Progress table: ionisation energy, surface energy, band gap and electron affinity of films that contain sulfur

So far I have finished 11 films that contain sulfur. The table shows their ionisation energy, surface energy, band gap and electron affinity, all calculated with r2SCAN in VASP 6.6.1.

```
crystal          crystal structure    film  ionisation energy (eV)  surface energy (J/m²)  band gap (eV)  electron affinity (eV)
RuS2(001)                     Pa-3   8.4 Å                     5.1                    1.3            1.1                   4.043
PtS(101)                  P4_2/mmc   9.0 Å                     5.6                    0.9            0.6                   5.063
MgS2(11-20)                   R-3m   4.0 Å                     5.9                    0.5            2.1                   3.809
Cd3SeS2(010)                  Imm2  12.6 Å                     6.0                    0.5            1.7                   4.354
InAgS2(010)                 Pna2_1  16.3 Å                     6.0                    0.4            1.3                   4.686
CdBiS2Br(100)                 C2/m  13.3 Å                     5.4                    0.4            1.2                   4.197
CdZnS2(11-20)                 P3m1   3.9 Å                     6.5                    0.3            3.1                   3.406
Lu2S3(0001)                   R-3c   9.0 Å                     7.4                    0.3            2.9                   4.506
MgBeHgS3(11-20)               P3m1   7.7 Å                     6.0                    0.3            2.3                   3.721
HgS(110)               zinc blende  12.5 Å                     5.8                    0.2            0.7                   5.051
Pb2SeS(100)                 P4/nmm   4.2 Å                     5.0                    0.2            1.9                   3.068
```

I find the highest ionisation energy for Lu2S3(0001), at 7.4 eV, and the lowest ionisation energy for Pb2SeS(100), at 5.0 eV. I see a general tendency for a larger band gap to go with a higher ionisation energy. I note an exception in Pb2SeS(100) compared with HgS(110): its band gap is larger (1.9 eV versus 0.7 eV), while its ionisation energy is lower (5.0 eV versus 5.8 eV).